### Density and volume per atom of crystals of two elements

The table below lists the density and volume per atom of 16 crystals of two elements, which we calculate with mBEEF in VASP 6.6.1. The column for mean atomic mass comes from the formula alone.

| crystal | structure | mean atomic mass (u) | density (g/cm³) | volume per atom (Å³) |
|---|---|---|---|---|
| TiO2 | I4_1/amd | 26.6 | 3.88 | 11.39 |
| W2C | Pnnm | 126.6 | 17.29 | 12.16 |
| SiO2 | P3_221 | 20.0 | 2.56 | 13.00 |
| AlRu | CsCl type | 64.0 | 8.15 | 13.04 |
| VPt | Pmma | 123.0 | 14.94 | 13.67 |
| Al5W | P6_322 | 53.1 | 5.91 | 14.93 |
| Al2Mo3 | P4/mbm | 68.4 | 7.58 | 14.98 |
| PtMo3 | Pm-3n | 120.7 | 13.26 | 15.12 |
| NbRe | Cmmm | 139.6 | 14.84 | 15.62 |
| Ta3Ru | Cmcm | 161.0 | 16.52 | 16.18 |
| NbAs | WC type | 83.9 | 8.18 | 17.04 |
| InAu3 | Pmmn | 176.4 | 16.38 | 17.88 |
| Pd3Sn7 | Im-3m | 115.0 | 8.61 | 22.19 |
| CdS | wurtzite | 72.2 | 4.64 | 25.83 |
| SrPb3 | Cu3Au type | 177.3 | 9.44 | 31.20 |
| BaPb3 | Cu3Au type | 189.7 | 9.55 | 32.99 |

Most crystals that have a higher density also show a higher mean atomic mass. Compare W2C with BaPb3: W2C has the higher density, 17.29 g/cm³ against 9.55 g/cm³, while its mean atomic mass of 126.6 u is lower than the 189.7 u of BaPb3. Although BaPb3 has the heavier atoms, it has the lower density. Its volume per atom of 32.99 Å³, against 12.16 Å³ for W2C, more than makes up for the extra mass. Of all crystals in the table, W2C has the highest density (17.29 g/cm³) and SiO2 the lowest (2.56 g/cm³).